The table lists densities of states near the Fermi level for 14 crystals that contain zirconium, calculated with PW91 in FLEUR. These calculations use structures previously relaxed with PBEsol. The mean atomic mass follows directly from the formula and is not a calculated value.

```
crystal             DOS within 0.2 eV of the Fermi level (states/eV per atom)  mean atomic mass (u)
Zr3Ta2Al (R32)                                                           1.07                 110.4
ZrPt3Si3Ge (Pm)                                                          0.44                 104.2
MgZr3 (Cu3Au type)                                                       1.01                  74.5
ZrVGe2 (P4/mmm)                                                          0.81                  71.9
Zr2Ti3 (R-3m)                                                            1.86                  65.2
Sr2ZrOsO6 (P4/mmm)                                                       0.33                  55.3
Zr3P2S3 (P-62m)                                                          0.20                  54.0
ZrTi2WN4 (P2/m)                                                          0.42                  53.4
Zr4MoN5 (R-3m)                                                           0.44                  53.1
ZrNbCN (P3m1)                                                            0.20                  52.5
Zr5CN4 (R-3m)                                                            0.33                  52.4
ZrTiSi2 (P2_1/m)                                                         0.29                  48.8
ZrTiRuN3 (P3m1)                                                          0.39                  47.0
ZrB2 (P6/mmm)                                                            0.10                  37.6
```

Crystals with a higher mean atomic mass mostly have a higher density of states near the Fermi level. Not every pair follows this. For Zr3P2S3 the mean atomic mass is 54.0 u, for ZrTiRuN3 it is 47.0 u, yet the density of states near the Fermi level of Zr3P2S3, at 0.20 states/eV per atom, is lower than the 0.39 states/eV per atom of ZrTiRuN3. A further exception: ZrPt3Si3Ge has the higher mean atomic mass (104.2 u against 65.2 u), yet its density of states near the Fermi level is lower than that of Zr2Ti3 (0.44 states/eV per atom against 1.86 states/eV per atom). The density of states near the Fermi level ranges from 0.10 states/eV per atom for ZrB2 to 1.86 states/eV per atom for Zr2Ti3.